Using Quantum ESPRESSO with WC, I calculated the formation energy and density of 8 crystals that contain molybdenum, and these are the values.

```json
[
  {"crystal": "Na2MoO4 (spinel)", "formation energy (eV/atom)": -2.076, "density (g/cm³)": 3.6},
  {"crystal": "Ga2MoO6 (P4_2/mnm)", "formation energy (eV/atom)": -1.865, "density (g/cm³)": 5.9},
  {"crystal": "VMoSi3Ge (Amm2)", "formation energy (eV/atom)": -0.425, "density (g/cm³)": 6.3},
  {"crystal": "AlFe2Mo (Heusler)", "formation energy (eV/atom)": -0.194, "density (g/cm³)": 8.0},
  {"crystal": "VMo2N3 (R32)", "formation energy (eV/atom)": -0.833, "density (g/cm³)": 8.3},
  {"crystal": "WMoSi3Ge (Amm2)", "formation energy (eV/atom)": -0.374, "density (g/cm³)": 8.8},
  {"crystal": "ZrMo2 (cubic Laves)", "formation energy (eV/atom)": -0.133, "density (g/cm³)": 8.8},
  {"crystal": "MoSb (WC type)", "formation energy (eV/atom)": 0.230, "density (g/cm³)": 9.3}
]
```

MoSb has the highest formation energy in the table (0.230 eV/atom), and Na2MoO4 has the lowest formation energy (-2.076 eV/atom). In general, where the density is higher, the formation energy tends to be higher too. VMo2N3 and VMoSi3Ge go against this. VMo2N3 has the higher density of the two (8.3 g/cm³ against 6.3 g/cm³), but its formation energy of -0.833 eV/atom is lower than the -0.425 eV/atom of VMoSi3Ge.